**Calculated lattice parameter a and lattice parameter b of crystals of space group C222**

Here you will find 10 crystals of space group C222 with their lattice parameter a and lattice parameter b, each value calculated using LDA as implemented in the unnamed plane-wave code.

```
crystal    a (Å)    b (Å)
Zn5CdTe6  4.2148   7.4374
TaVSi4    4.6298   8.0104
CrFe3Ge8  4.8420   8.1932
MnFe3Ge8  4.8504   8.1373
TiFe3Ge8  4.8900   8.3679
Fe3ReGe8  4.9520   8.2361
W2MoSn6   5.1390   8.9040
NiAuSn8   6.3364  11.3377
CuAuSn8   6.3667  11.5457
AuPdSn8   6.3994  11.4263
```

As a rough rule in this set, the larger the lattice parameter a, the larger the lattice parameter b, with some pairs breaking the pattern. Compare MnFe3Ge8 with CrFe3Ge8. The lattice parameter a is 4.8504 Å for MnFe3Ge8 and 4.8420 Å for CrFe3Ge8, so MnFe3Ge8 has the larger lattice parameter a. Even so, its lattice parameter b is smaller: 8.1373 Å against 8.1932 Å. At 11.5457 Å, CuAuSn8 tops the table in lattice parameter b, while Zn5CdTe6 sits at the bottom with 7.4374 Å.